The table lists the volume per atom and band gap of 9 crystals that contain gallium, calculated with LDA in SIESTA. The formula alone fixes the mean atomic mass, so it is not a result of the calculations.

| crystal | volume per atom (Å³) | band gap (eV) | mean atomic mass (u) |
|---|---|---|---|
| GaTe (P-6m2) | 29.342 | 0.2 | 99 |
| AlGa2In5Te3Se5 (Pm) | 28.945 | 0.2 | 95 |
| AlGa4Sb3N2 (R3m) | 20.653 | 0.0 | 70 |
| GaInO2 (P4mm) | 14.611 | 0.0 | 54 |
| AlGa3AsP3 (R3m) | 20.641 | 1.3 | 50 |
| Li4Ga4Se5S3 (P3m1) | 20.154 | 0.0 | 50 |
| Zn3GaInO6 (R3m) | 11.463 | 1.2 | 43 |
| Sc2Ga2InN5 (Imm2) | 10.593 | 1.4 | 41 |
| Ga3AlN4 (Cm) | 10.928 | 2.7 | 37 |

A larger volume per atom tends to go with a higher mean atomic mass. One exception is AlGa3AsP3. Its volume per atom is larger than that of GaInO2, 20.641 Å³ against 14.611 Å³, but its mean atomic mass is lower, 50 u against 54 u. The mean volume per atom is 14.058 Å³ among the 3 crystals that contain nitrogen and 20.859 Å³ among the rest. Of all entries, GaTe has the largest volume per atom (29.342 Å³) and Sc2Ga2InN5 the smallest (10.593 Å³).